For 8 crystals that contain cobalt, the density of states near the Fermi level and Fermi velocity given below were calculated with vdW-DF-cx using VASP. All structures were taken after a relaxation with PBEsol. The mean atomic mass needs no calculation beyond the formula itself.

```
crystal           DOS within 0.2 eV of the Fermi level (states/eV per atom)  mean atomic mass (u)  mean Fermi velocity (×10⁵ m/s)
CoSi2 (fluorite)                                                        0.3                 38.37                            7.54
AlCo (CsCl type)                                                        0.4                 42.96                            2.92
AlCo (R-3m)                                                             0.9                 42.96                            3.45
MnFeCo (P3m1)                                                           1.4                 56.57                            2.87
FeCo (CsCl type)                                                        0.9                 57.39                            3.51
FeCo2Ni (P4/mmm)                                                        1.2                 58.10                            2.80
CoNi3 (Cmmm)                                                            1.4                 58.75                            2.43
CoCu (Cmmm)                                                             1.0                 61.24                            3.13
```

- A higher density of states near the Fermi level tends to go with a lower Fermi velocity in this table.
- AlCo (R-3m) and AlCo (CsCl type) go against this tendency: AlCo (R-3m) has the higher density of states near the Fermi level (0.9 states/eV per atom against 0.4 states/eV per atom), yet its Fermi velocity, 3.45 ×10⁵ m/s, is higher than that of AlCo (CsCl type), 2.92 ×10⁵ m/s.
- CoSi2 has the highest Fermi velocity in the table, 7.54 ×10⁵ m/s, and CoNi3 the lowest, 2.43 ×10⁵ m/s.